## Crystals that contain mercury: elastic constant C33 and Young's modulus

The elastic constant C33 and Young's modulus given here for 9 crystals that contain mercury were obtained by calculation, using PET-OMAD-S as implemented in UPET. The column with the mean atomic mass is derived from the formula of each crystal rather than calculated.

| crystal | structure | C33 (GPa) | Young's modulus (GPa) | mean atomic mass (u) |
|---|---|---|---|---|
| Zn6CdHgS8 | P3m1 | 137 | 72.4 | 60 |
| Zn3HgSe4 | P3m1 | 114 | 60.0 | 89 |
| Zn4HgTe2Se3 | R3m | 102 | 56.2 | 95 |
| Zn3HgTe4 | P3m1 | 90 | 48.8 | 113 |
| Hg2TeS | P3m1 | 81 | 23.1 | 140 |
| Ga2HgS4 | I-4 | 58 | 55.9 | 67 |
| ZnHg2Te3 | I-4m2 | 57 | 39.9 | 142 |
| Rb4HgP2 | R-3m | 37 | 17.7 | 86 |
| KHgAs | P6_3/mmc | 26 | 43.4 | 105 |

- Of all crystals in the table, Zn6CdHgS8 has the highest Young's modulus (72.4 GPa) and Rb4HgP2 the lowest (17.7 GPa).
- The elastic constant C33 and the Young's modulus tend to go together in this table: a higher elastic constant C33 usually comes with a higher Young's modulus.
- Not every pair follows the trend. Hg2TeS, whose elastic constant C33 is higher than that of KHgAs (81 GPa versus 26 GPa), has a Young's modulus of 23.1 GPa, which is lower than the 43.4 GPa found for KHgAs.
- Among the crystals, 5 contain zinc. Their mean Young's modulus is 55.5 GPa, compared with 35.0 GPa for the others.